### Crystals of four elements: elastic constant C11, elastic constant C13, Poisson's ratio and elastic constant C44

The table below lists the elastic constant C11, elastic constant C13, Poisson's ratio and elastic constant C44 of 10 crystals of four elements, all calculated with SevenNet-l3i5 in SevenNet. Whether every crystal here can actually be made is not something these calculations show. Some of them are known only on paper.

| crystal | C11 (GPa) | C13 (GPa) | Poisson's ratio | C44 (GPa) |
|---|---|---|---|---|
| HfCoNiSi2 (I-4m2) | 235.78 | 168.1 | 0.380 | 62.38 |
| Y2CdSiO6 (R-3) | 254.26 | 54.7 | 0.334 | 36.14 |
| ScZn4InO7 (P6_3/mmc) | 208.94 | 83.6 | 0.345 | 42.22 |
| AlGaCoPd (P4mm) | 223.37 | 166.8 | 0.406 | 38.65 |
| MgZnCdSe3 (P3m1) | 73.40 | 31.8 | 0.340 | 14.63 |
| Hf2Cr3CN4 (R-3m) | 415.82 | 200.3 | 0.345 | 109.78 |
| SnPb2TeSe2 (P-3m1) | 70.99 | 34.7 | 0.287 | 34.59 |
| ZnCd2Se2S (I-4m2) | 77.10 | 44.4 | 0.352 | 23.29 |
| Ca2LaRuO6 (R-3) | 216.01 | 68.0 | 0.306 | 46.13 |
| AlGaCdTe4 (I-4) | 33.51 | 21.1 | 0.258 | 20.99 |

In most rows, the Poisson's ratio is higher when the elastic constant C13 is higher. This is a tendency rather than a strict rule. An exception appears with Hf2Cr3CN4 and AlGaCoPd. Although Hf2Cr3CN4 has the higher elastic constant C13 (200.3 GPa against 166.8 GPa), its Poisson's ratio of 0.345 is lower than the 0.406 of AlGaCoPd.